The table lists density of states near the Fermi level, change in volume per atom and distance to the site's neighbours for 7 calcium-doped crystals, calculated with PBE in VASP.

| crystal | crystal structure | defect | DOS within 0.4 eV of the Fermi level (states/eV per atom) | change in volume (%) | mean distance to neighbours (Å) |
|---|---|---|---|---|---|
| La3Y | P6_3/mmc | Ca-doped, cell of 24 atoms | 1.758 | 0.84 | 3.7937 |
| YC2 | Immm | Ca-doped, +1% biaxial strain in the (100) plane, cell of 24 atoms | 0.258 | 0.72 | 2.6871 |
| Y2MgGe2 | P4/mbm | Ca-doped, cell of 30 atoms | 0.346 | 0.62 | 3.3984 |
| YGa5Co | P4/mmm | Ca-doped, cell of 28 atoms | 0.347 | 0.43 | 2.9955 |
| SrAl4 | I4/mmm | Ca-doped, cell of 25 atoms | 0.296 | −1.03 | 3.4799 |
| BaCuRuAs2 | I-4m2 | Ca-doped, cell of 25 atoms | 0.755 | −2.19 | 3.4017 |
| BaZn2 | Imma | Ca-doped, cell of 24 atoms | 0.707 | −8.64 | 3.7057 |

Ca-doped La3Y has the highest density of states near the Fermi level in the table, 1.758 states/eV per atom. The lowest density of states near the Fermi level, 0.258 states/eV per atom, belongs to Ca-doped YC2. The distance to the site's neighbours and the density of states near the Fermi level largely follow each other: a larger distance to the site's neighbours usually comes with a higher density of states near the Fermi level. Ca-doped SrAl4 departs from this. Its distance to the site's neighbours is larger than that of Ca-doped YGa5Co (3.4799 Å against 2.9955 Å), yet its density of states near the Fermi level is lower (0.296 states/eV per atom against 0.347 states/eV per atom).